### Crystals that contain nitrogen compared by density of states near the Fermi level, mean nearest-neighbour distance and formation energy

What follows is a table of density of states near the Fermi level, mean nearest-neighbour distance and formation energy for 11 crystals that contain nitrogen, all of it calculated with PBEsol in Quantum ESPRESSO.

\begin{tabular}{lrrrr}
\hline
crystal & structure & DOS within 0.2 eV of the Fermi level (states/eV per atom) & mean nearest-neighbour distance (Å) & formation energy (eV/atom) \\
\hline
AlB3Sb2N2 & R3m & 0.1 & 1.91 & 0.2127 \\
HfTi2N3 & I4/mmm & 0.4 & 2.09 & -1.9343 \\
W3Mo2N5 & Amm2 & 0.5 & 2.16 & -0.4064 \\
Zr2Ti2NbN5 & Immm & 0.4 & 2.17 & -1.7752 \\
Hf3Ti2N5 & I4/mmm & 0.4 & 2.17 & -1.9328 \\
TaW2N3 & R32 & 0.4 & 2.19 & -0.6583 \\
ZrTiCN & R3m & 0.3 & 2.19 & -1.4277 \\
ZrNbN2 & Pmm2 & 0.5 & 2.23 & -1.4379 \\
Hf3N2 & R3m & 0.6 & 2.23 & -1.5404 \\
Zr3Hf2N5 & C2/m & 0.3 & 2.24 & -1.9708 \\
Zr2Hf3C4N & R3m & 0.2 & 2.28 & -1.2119 \\
\hline
\end{tabular}

- The mean nearest-neighbour distances range from 1.91 Å for AlB3Sb2N2 up to 2.28 Å for Zr2Hf3C4N.
- There is no obvious pattern connecting the mean nearest-neighbour distance with the formation energy in this set.
- I find W3Mo2N5 and Hf3Ti2N5 close in mean nearest-neighbour distance (2.16 Å and 2.17 Å) but well apart in formation energy (−0.4064 eV/atom and −1.9328 eV/atom).

Keep in mind that calculations of this sort leave open whether all of these crystals can be made, and some exist only on paper.